Point defects in crystals that contain oxygen: maximum shift of a host atom and gap between filled and empty levels

The following table holds 17 point defects in crystals that contain oxygen. For each of them the maximum shift of a host atom and gap between filled and empty levels were calculated with PBEsol, and the program used was VASP.

```
crystal      crystal structure                                               defect  max. shift of a host atom (Å)  gap between filled and empty levels (eV)
Li16TaNbP8O                 R3                    Cu interstitial, cell of 28 atoms                          2.143                                       0.0
NaCoO2                    R-3m                         Na vacancy, cell of 27 atoms                          0.101                                       0.0
SrTiO3                     R3m                         Ti vacancy, cell of 34 atoms                          0.196                                       0.0
BeO                   wurtzite                         Be vacancy, cell of 35 atoms                          0.174                                       0.0
ZrTiPb2O6                 P4mm    Zr-on-Pb antisite (site 2 of 2), cell of 30 atoms                          0.666                                       0.0
ZrSeO                   P4/nmm                         Se vacancy, cell of 23 atoms                          0.099                                       0.0
Al2O3                     R-3c                         Al vacancy, cell of 39 atoms                          0.206                                       0.0
GaPbBO4                   Pnma                          B vacancy, cell of 27 atoms                          0.445                                       0.0
Ta2O5                     Cmmm                    Ti interstitial, cell of 29 atoms                          1.352                                       0.3
MgIr2O4                 spinel                          O vacancy, cell of 27 atoms                          0.250                                       0.5
HfTiO4                      Pc  O vacancy (next to 2 Hf and 2 Ti), cell of 23 atoms                          0.470                                       0.6
NaSn2BiO6                   R3           Sn vacancy (site 1 of 2), cell of 29 atoms                          0.537                                       0.6
AlInCu2O4                P-3m1           O vacancy (next to 1 Cu), cell of 31 atoms                          0.248                                       1.4
Al2GaInO6                   R3            O vacancy (site 2 of 2), cell of 39 atoms                          0.302                                       1.8
AlInO3                      Cm    In-on-Al antisite (6-fold site), cell of 30 atoms                          0.231                                       1.9
LiBO2                   P2_1/c            O vacancy (4-fold site), cell of 31 atoms                          0.125                                       2.9
SiO2                      Fddd            O vacancy (site 2 of 2), cell of 35 atoms                          0.282                                       5.2
```

The maximum shift of a host atom ranges from 0.099 Å for the Se vacancy in ZrSeO up to 2.143 Å for the Cu interstitial in Li16TaNbP8O. We find no clear connection between the gap between filled and empty levels and the maximum shift of a host atom of these crystals.